The table below lists the mean nearest-neighbour distance, density and isotopically pure lattice thermal conductivity at 300 K of 9 crystals of two elements. All values were calculated with PET-OMAD-S in UPET.

<table>
<tr><th>crystal</th><th>mean nearest-neighbour distance (Å)</th><th>density (g/cm³)</th><th>lattice thermal conductivity at 300 K, single isotopes (W/(m K))</th></tr>
<tr><td>Na2O (rutile)</td><td>2.2934</td><td>2.066</td><td>8</td></tr>
<tr><td>Si9Ge (I-4)</td><td>2.3558</td><td>2.667</td><td>40</td></tr>
<tr><td>SiC (P6_3mc)</td><td>1.8861</td><td>3.217</td><td>401</td></tr>
<tr><td>SnO2 (rutile)</td><td>2.0667</td><td>6.849</td><td>39</td></tr>
<tr><td>Ga3Fe (P4_2/mnm)</td><td>2.3465</td><td>7.142</td><td>4</td></tr>
<tr><td>SiC (wurtzite)</td><td>1.8839</td><td>3.215</td><td>537</td></tr>
<tr><td>CdF2 (fluorite)</td><td>2.3341</td><td>6.379</td><td>3</td></tr>
<tr><td>HfO2 (Pca2_1)</td><td>2.0543</td><td>10.665</td><td>11</td></tr>
<tr><td>BN (zinc blende)</td><td>1.5608</td><td>3.520</td><td>1590</td></tr>
</table>

The isotopically pure lattice thermal conductivity at 300 K ranges from 3 W/(m K) for CdF2 to 1590 W/(m K) for BN. The isotopically pure lattice thermal conductivity at 300 K and the mean nearest-neighbour distance mostly move in opposite directions. A crystal with a higher isotopically pure lattice thermal conductivity at 300 K usually has a smaller mean nearest-neighbour distance. Compare Si9Ge and Na2O: the isotopically pure lattice thermal conductivity at 300 K is higher for Si9Ge (40 W/(m K) as opposed to 8 W/(m K)), yet the mean nearest-neighbour distance of Si9Ge is larger, at 2.3558 Å against 2.2934 Å.